VASP was used with LDA to calculate the band gap, electron affinity and mean nearest-neighbour distance of the 17 films that contain tellurium tabulated below.

| crystal | crystal structure | film | band gap (eV) | electron affinity (eV) | mean nearest-neighbour distance (Å) |
|---|---|---|---|---|---|
| Bi2TeO2(100) | I4/mmm | 3.9 Å | 0.806 | 4.1 | 2.29 |
| Zn2TeSe(11-20) | P3m1 | 6.1 Å | 2.040 | 3.8 | 2.42 |
| CdHgTeS(11-20) | P3m1 | 8.7 Å | 1.022 | 4.6 | 2.54 |
| ZnTe(110) | zinc blende | 8.5 Å | 1.828 | 3.5 | 2.56 |
| Sb4Te3S3(010) | C2/m | 8.2 Å | 0.766 | 4.3 | 2.57 |
| HgZnTe2(11-20) | R3m | 6.6 Å | 1.056 | 4.2 | 2.62 |
| CdHgTeSe(11-20) | P3m1 | 8.8 Å | 0.973 | 4.6 | 2.62 |
| Hg2TeSe(11-20) | P3m1 | 6.6 Å | 1.004 | 4.5 | 2.63 |
| MgCdTe2(11-20) | P3m1 | 4.5 Å | 2.554 | 3.4 | 2.71 |
| CdTe(110) | zinc blende | 4.5 Å | 1.917 | 3.6 | 2.72 |
| CdPbTeSe(11-20) | R3m | 6.4 Å | 1.528 | 3.6 | 2.72 |
| CsSc3Au2Te6(110) | C2/m | 8.0 Å | 0.685 | 4.4 | 2.78 |
| MgTe(10-10) | NiAs type | 14.7 Å | 1.226 | 4.6 | 2.89 |
| ScIn3Te4(100) | – | 8 Å, Te at the surface | 0.598 | 4.7 | 2.91 |
| CaTe(110) | rock salt | 8.9 Å | 1.398 | 3.2 | 3.02 |
| Na2Te(111) | antifluorite | 8.2 Å | 2.185 | 2.2 | 3.05 |
| BaSrTe2(110) | – | 10 Å, Sr at the surface | 1.506 | 3.0 | 3.25 |

- Across the set, band gap ranges from 0.598 eV for ScIn3Te4(100) to 2.554 eV for MgCdTe2(11-20).
- Crystals with a larger electron affinity generally have a smaller band gap, although the pattern is not without exceptions.
- Zn2TeSe(11-20) and CaTe(110) go against this tendency. The electron affinity of Zn2TeSe(11-20) is larger (3.8 eV compared with 3.2 eV), but its band gap, at 2.040 eV, is larger than the 1.398 eV of CaTe(110).